Table of density, formation energy and mean nearest-neighbour distance for crystals that contain phosphorus

This table lists the density, formation energy and mean nearest-neighbour distance of 18 crystals that contain phosphorus, which I calculated with PBE in VASP. Note on the mean atomic mass: it is derived from the formula, not from the calculations.

```
crystal        structure  density (g/cm³)  mean atomic mass (u)  formation energy (eV/atom)  mean nearest-neighbour distance (Å)
Au3Bi2PS6          P-3m1             8.35                 102.7                        0.08                               2.7035
Ta2NbCrP4           Pmm2             8.65                  78.8                       −0.79                               2.4546
GaSbAsP               Pm             4.79                  74.3                        0.01                               2.4972
TaVMoP3             P3m1             7.96                  70.1                       −0.80                               2.4418
AlGa2In3As3P3       P31m             4.58                  69.0                       −0.27                               2.5059
Si3Pb3P8              Pm             4.46                  68.1                        0.13                               2.4063
Ga3As2P           P6_3mc             4.75                  65.0                       −0.35                               2.4353
BaNiCuP2           I-4m2             5.58                  64.3                       −0.64                               2.5216
SiGeSn4P8             Pm             3.71                  58.8                        0.19                               2.4033
Ga6As3PN2           P31m             5.17                  58.5                       −0.17                               2.1812
Al3Ga3SbP5          P3m1             3.52                  47.2                       −0.40                               2.4103
Al2Ga4SbPN4           Cm             4.51                  45.1                       −0.32                               2.0166
ZnAlCuP2            Pmmm             3.97                  43.6                        0.10                               2.4523
Al5Ga3SbP7            Cm             3.24                  42.7                       −0.46                               2.3978
InB3P4             P-43m             3.76                  33.9                        0.06                               2.1068
GaB5P6                Cm             3.28                  25.8                       −0.28                               1.9973
Al2GaP3O12            C2             2.75                  22.7                       −2.48                               1.5805
AlB4PN4              R3m             3.26                  15.7                       −0.64                               1.6341
```

The density is highest for Ta2NbCrP4, at 8.65 g/cm³, and lowest for Al2GaP3O12, at 2.75 g/cm³. I see a tendency for crystals with a higher density to have a higher mean atomic mass too, with some exceptions.

This does not hold for Ga6As3PN2 and Si3Pb3P8: Ga6As3PN2 has the higher density of the two, 5.17 g/cm³ against 4.46 g/cm³, and still the lower mean atomic mass, 58.5 u against 68.1 u. Although its atoms are heavier, Si3Pb3P8 is less dense than Ga6As3PN2. Its volume per atom is 25.4 Å³, compared with 18.8 Å³ for Ga6As3PN2. Density is the mean atomic mass over the volume per atom, so the larger volume accounts for the difference. BaNiCuP2 and AlGa2In3As3P3 also go against the tendency. BaNiCuP2 has the higher density (5.58 g/cm³ against 4.58 g/cm³), yet its mean atomic mass of 64.3 u is lower than that of AlGa2In3As3P3, which is 69.0 u. AlGa2In3As3P3 has heavier atoms than BaNiCuP2 and is still the less dense of the two. This follows from the volumes per atom, 25.0 Å³ for AlGa2In3As3P3 and 19.1 Å³ for BaNiCuP2: density is mean atomic mass over volume per atom, and the volume difference outweighs the mass difference. The mean density comes to 3.69 g/cm³ over the 7 crystals that contain aluminium, and to 5.50 g/cm³ over all others.